Results for point defects in crystals that contain tin: substitution energy and density of states near the Fermi level

This table collects substitution energy and density of states near the Fermi level for 7 point defects in crystals that contain tin, all obtained from PBEsol calculations in SIESTA.

| crystal | crystal structure | defect | substitution energy (eV) | DOS within 0.4 eV of the Fermi level (states/eV per atom) |
|---|---|---|---|---|
| Cd2SnSeS2 | I4mm | Ga-doped, cell of 30 atoms | -0.117 | 0.117 |
| Ca2SnPCl3 | P4/mmm | Si-doped, cell of 28 atoms | 1.593 | 0.099 |
| Ge9Sn | R3m | P-doped, cell of 30 atoms | 0.628 | 0.135 |
| Rh2Sn | Pnma | Ga-doped, cell of 24 atoms | -0.224 | 0.741 |
| AuSn4 | C2/c | Sb-doped, cell of 30 atoms | 0.220 | 0.404 |
| Si2GeSn | P3m1 | Pb-doped, cell of 36 atoms | 0.765 | 0.092 |
| NiCu2SnSe4 | I-4 | Al-doped, cell of 32 atoms | -0.963 | 0.631 |

Crystals with a higher density of states near the Fermi level mostly have a lower substitution energy. One exception is Si-doped Ca2SnPCl3 against Pb-doped Si2GeSn: Si-doped Ca2SnPCl3 has the higher density of states near the Fermi level (0.099 states/eV per atom against 0.092 states/eV per atom), yet its substitution energy is higher (1.593 eV against 0.765 eV). Of all entries, Si-doped Ca2SnPCl3 has the highest substitution energy (1.593 eV). The lowest belongs to Al-doped NiCu2SnSe4 (-0.963 eV). The defects are neutral. Their energies are for atoms exchanged with the pure elements.